## Crystals that contain tungsten: density of states near the Fermi level, mean nearest-neighbour distance and density

We calculated the density of states near the Fermi level, mean nearest-neighbour distance and density of 12 crystals that contain tungsten with HISS, using the unnamed code. The results are given in the table. Mean atomic masses are taken from the formulas, not from the calculations.

| crystal | DOS within 0.2 eV of the Fermi level (states/eV per atom) | mean nearest-neighbour distance (Å) | density (g/cm³) | mean atomic mass (u) |
|---|---|---|---|---|
| WSi2 (I4/mmm) | 0.0 | 2.57 | 10.07 | 80 |
| WGe2 (I4/mmm) | 0.1 | 2.65 | 12.38 | 110 |
| WP2 (Cmc2_1) | 0.1 | 2.24 | 9.45 | 82 |
| WSi2 (Fddd) | 0.1 | 2.58 | 10.13 | 80 |
| WB (I4_1/amd) | 0.2 | 2.09 | 15.91 | 97 |
| Ti3Al2W (P4/mmm) | 0.3 | 2.73 | 6.65 | 64 |
| VW2 (I4/mmm) | 0.4 | 2.66 | 15.76 | 140 |
| Ti3Ru2W (P4/mmm) | 0.4 | 2.66 | 9.97 | 88 |
| Pt3W (I4/mmm) | 0.5 | 2.73 | 21.44 | 192 |
| Ti3Zn2W (P4/mmm) | 0.5 | 2.72 | 8.11 | 76 |
| V2W (I4/mmm) | 0.9 | 2.60 | 11.46 | 95 |
| TiTaW2 (Heusler) | 1.0 | 2.76 | 15.24 | 149 |

Where the density of states near the Fermi level is higher, the mean nearest-neighbour distance is usually larger too. An exception is V2W. Its density of states near the Fermi level is higher than that of Ti3Al2W (0.9 states/eV per atom against 0.3 states/eV per atom), but its mean nearest-neighbour distance is smaller: 2.60 Å against 2.73 Å. The mean nearest-neighbour distance is largest for TiTaW2 and smallest for WB.